Using MACE at the MACE-MPA-0+D3(BJ) level, I obtained the Poisson's ratio, shear modulus, formation energy and longitudinal speed of sound of 11 crystals of space group P-1, as listed below.

\begin{tabular}{lrrrr}
\hline
crystal & Poisson's ratio & shear modulus (GPa) & formation energy (eV/atom) & longitudinal speed of sound (km/s) \\
\hline
TeSe3O12 & 0.2092 & 74.31 & -0.4913 & 6.163 \\
Te3SeO12 & 0.2073 & 87.15 & -0.8743 & 6.353 \\
Sc8Al2GaInN12 & 0.2360 & 140.00 & -1.6098 & 9.037 \\
In8SiGeO16 & 0.2491 & 43.70 & -1.8044 & 4.635 \\
Na4Zn2GeSnO8 & 0.2586 & 63.28 & -1.8441 & 6.187 \\
Na2ZnSnO4 & 0.2549 & 59.90 & -1.8631 & 5.878 \\
NaLiY2S4 & 0.2336 & 34.69 & -1.9771 & 5.434 \\
CaAl2Ga2O7 & 0.3318 & 39.66 & -2.7767 & 6.581 \\
HfSi2GeO8 & 0.2541 & 149.08 & -2.7838 & 8.353 \\
Ba2Sr2Zr3HfO12 & 0.2715 & 82.23 & -3.5054 & 6.479 \\
Ba2Sr2ZrHf3O12 & 0.2626 & 89.01 & -3.5838 & 6.129 \\
\hline
\end{tabular}

In this table CaAl2Ga2O7 has the highest Poisson's ratio, 0.3318, and Te3SeO12 the lowest, 0.2073. In most cases, the crystal with the higher formation energy has the lower Poisson's ratio. The tendency does not hold for In8SiGeO16 and NaLiY2S4: although the formation energy of In8SiGeO16 (−1.8044 eV/atom) is higher than that of NaLiY2S4 (−1.9771 eV/atom), the Poisson's ratio of In8SiGeO16 (0.2491) is higher than that of NaLiY2S4 (0.2336). A further exception is Na4Zn2GeSnO8 against HfSi2GeO8: Na4Zn2GeSnO8 has the higher formation energy (−1.8441 eV/atom versus −2.7838 eV/atom), but its Poisson's ratio is higher, at 0.2586 compared with 0.2541. Nearly the same formation energy does not mean the same Poisson's ratio here: CaAl2Ga2O7 has −2.7767 eV/atom and 0.3318, HfSi2GeO8 has −2.7838 eV/atom and 0.2541.